## Computed formation energy, density of states near the Fermi level, degree of spin polarisation near the Fermi level and maximum atomic spin moment for a set of crystals of space group Pmm2

We calculated the formation energy, density of states near the Fermi level, degree of spin polarisation near the Fermi level and maximum atomic spin moment of 10 crystals of space group Pmm2 with PBEsol as implemented in Quantum ESPRESSO, and the values are collected in the table.

| crystal | formation energy (eV/atom) | DOS within 0.2 eV of the Fermi level (states/eV per atom) | degree of spin polarisation (%) | max. spin moment of an atom (μB) |
|---|---|---|---|---|
| VPb2AsO6 | -1.5650 | 0.2 | 71.2 | 0.3 |
| Fe2Sb2P3Cl3 | -0.0732 | 0.6 | 32.5 | 2.7 |
| Al5Ag2IrRu | 0.1356 | 0.7 | 22.1 | 0.6 |
| MnFeNi5Pd | -0.0833 | 0.7 | 36.5 | 3.3 |
| Fe2Ni2Pd3Pt | -0.0907 | 0.8 | 57.7 | 3.2 |
| FeCo2Pt | -0.0336 | 0.9 | 61.5 | 2.7 |
| MnFeNi5Ir | -0.0708 | 1.0 | 7.0 | 2.9 |
| MnFeNi5Ru | -0.0103 | 1.1 | 2.8 | 2.7 |
| MnFeCo3Ni3 | -0.0044 | 1.2 | 11.1 | 2.6 |
| Co2Ni3PdRu2 | 0.2046 | 1.5 | 9.0 | 1.6 |

The highest formation energy in the set belonged to Co2Ni3PdRu2, at 0.2046 eV/atom, while VPb2AsO6 had the lowest formation energy, at -1.5650 eV/atom. On the whole, the density of states near the Fermi level and the formation energy rose together: crystals whose density of states near the Fermi level was higher mostly also had a higher formation energy. The trend was broken by MnFeNi5Ir and Al5Ag2IrRu: although the density of states near the Fermi level was higher for MnFeNi5Ir (1.0 states/eV per atom) than for Al5Ag2IrRu (0.7 states/eV per atom), the formation energy of MnFeNi5Ir was lower, at -0.0708 eV/atom against 0.1356 eV/atom.